**Summary of density, lattice parameter c and volume per atom for crystals with the rutile structure**

This memo covers 12 crystals with the rutile structure. Their density, lattice parameter c and volume per atom were calculated with MACE using MACE-MPA-0, and the results are tabulated below. The mean atomic mass column comes from the formula alone and involves no calculation.

| crystal | density (g/cm³) | c (Å) | mean atomic mass (u) | volume per atom (Å³) |
|---|---|---|---|---|
| ZnH2 | 4.2 | 2.7922 | 22.47 | 8.857 |
| TaO2 | 9.9 | 2.9032 | 70.98 | 11.951 |
| W2N | 16.7 | 2.9482 | 127.23 | 12.620 |
| TiO2 | 4.1 | 2.9675 | 26.62 | 10.680 |
| RuO2 | 6.7 | 3.1087 | 44.36 | 10.972 |
| TiS2 | 3.2 | 3.4160 | 37.33 | 19.615 |
| TeO2 | 5.9 | 3.4720 | 53.20 | 15.036 |
| TiSe2 | 4.9 | 3.5727 | 68.60 | 23.364 |
| CdF2 | 5.1 | 3.5776 | 50.14 | 16.260 |
| RuS2 | 5.2 | 3.6753 | 55.06 | 17.489 |
| IrS2 | 8.0 | 3.7500 | 85.45 | 17.698 |
| RuSe2 | 7.0 | 3.8856 | 86.34 | 20.622 |

On the whole, crystals with a larger volume per atom also have a larger lattice parameter c. TiS2 and CdF2 are an exception: the volume per atom of TiS2 is larger (19.615 Å³ against 16.260 Å³), but its lattice parameter c of 3.4160 Å is smaller than that of CdF2 (3.5776 Å). TiSe2 and IrS2 are a further exception: TiSe2 has the larger volume per atom (23.364 Å³ against 17.698 Å³), yet its lattice parameter c, at 3.5727 Å, is smaller than that of IrS2 at 3.7500 Å. For volume per atom, the extremes are TiSe2 at 23.364 Å³ and ZnH2 at 8.857 Å³, the former being the largest and the latter the smallest in the table.